Below are 17 point defects in crystals that contain copper, each with its outward shift of the neighbours and maximum shift of a host atom as calculated with EAM in LAMMPS.

```
crystal    crystal structure                                                              defect  mean outward shift of neighbours (Å)  max. shift of a host atom (Å)
Ni2Cu              CdI2 type                                 Ni-on-Cu antisite, cell of 27 atoms                                  0.00                          0.012
NiCu                  P4/nmm                                 Cu-on-Ni antisite, cell of 32 atoms                                  0.01                          0.013
CoCu2Ag                 Pmm2                   Co-on-Cu antisite (site 1 of 2), cell of 32 atoms                                 -0.02                          0.033
CoCu                    R-3m                                        Co vacancy, cell of 31 atoms                                 -0.03                          0.043
Al7Cu                   P2/m                   Cu-on-Al antisite (site 5 of 5), cell of 32 atoms                                 -0.04                          0.053
Cu3Au                  P-6m2                 Au-on-Cu antisite (next to 12 Cu), cell of 36 atoms                                  0.04                          0.055
ZrCu4Ag                F-43m                                 Cu-on-Zr antisite, cell of 24 atoms                                 -0.02                          0.056
Al3Cu                  P-3m1                                        Cu vacancy, cell of 35 atoms                                 -0.01                          0.059
AlCu                    R-3m                                        Al vacancy, cell of 31 atoms                                 -0.05                          0.060
CuAu3             Cu3Au type                                        Au vacancy, cell of 31 atoms                                 -0.05                          0.083
NiCu2                   Immm                                        Cu vacancy, cell of 26 atoms                                 -0.03                          0.089
AlCuAg                  P3m1                                        Cu vacancy, cell of 26 atoms                                 -0.01                          0.093
Cu3AgPt                  R3m                                        Pt vacancy, cell of 34 atoms                                 -0.06                          0.104
TaAl10Cu                 R-3                Al vacancy (next to 9 Al and 3 Cu), cell of 35 atoms                                 -0.06                          0.151
Al2Cu                   Cmcm                Al vacancy (next to 8 Al and 4 Cu), cell of 35 atoms                                 -0.06                          0.210
Al10CuPt4             I4/mmm                          Pt vacancy (site 1 of 2), cell of 29 atoms                                 -0.23                          0.304
CuW                   P4/mmm  W vacancy, −3% biaxial strain in the (001) plane, cell of 31 atoms                                 -0.11                          0.399
```

Crystals with a larger outward shift of the neighbours mostly have a smaller maximum shift of a host atom. The Cu vacancy in AlCuAg and the Cu-on-Al antisite in Al7Cu go against this. The Cu vacancy in AlCuAg has the larger outward shift of the neighbours, -0.01 Å to -0.04 Å, while its maximum shift of a host atom of 0.093 Å is larger than the 0.053 Å of the Cu-on-Al antisite in Al7Cu. The outward shift of the neighbours ranges from -0.23 Å for the Pt vacancy in Al10CuPt4 up to 0.04 Å for the Au-on-Cu antisite in Cu3Au.